Crystals of space group R3: density and mean nearest-neighbour distance

For 7 crystals of space group R3, the table reports the density and mean nearest-neighbour distance. These are calculated values: UPET was used with PET-MAD-S 1.6 throughout. The mean atomic mass needs no calculation. It is given by the formula of each crystal.

| crystal | mean atomic mass (u) | density (g/cm³) | mean nearest-neighbour distance (Å) |
|---|---|---|---|
| NaV2HO6 | 22.2 | 3.42 | 1.69 |
| Ca3SiGe5 | 56.8 | 4.16 | 2.66 |
| Ga2AsN3 | 42.7 | 5.69 | 1.94 |
| AlGa2InO6 | 37.7 | 6.25 | 1.93 |
| Li2HfWO6 | 47.2 | 7.42 | 1.94 |
| Co8Si3Ge5 | 57.4 | 8.39 | 2.31 |
| Al4Pt3Ir | 110.7 | 12.78 | 2.57 |

The largest mean nearest-neighbour distance in the table belongs to Ca3SiGe5, at 2.66 Å. The smallest belongs to NaV2HO6, at 1.69 Å. There is a tendency, with some exceptions, for the mean atomic mass to be higher in crystals where the mean nearest-neighbour distance is larger. Compare Ca3SiGe5 with Co8Si3Ge5. Although Ca3SiGe5 has the larger mean nearest-neighbour distance (2.66 Å, against 2.31 Å for Co8Si3Ge5), its mean atomic mass of 56.8 u is lower than the 57.4 u of Co8Si3Ge5.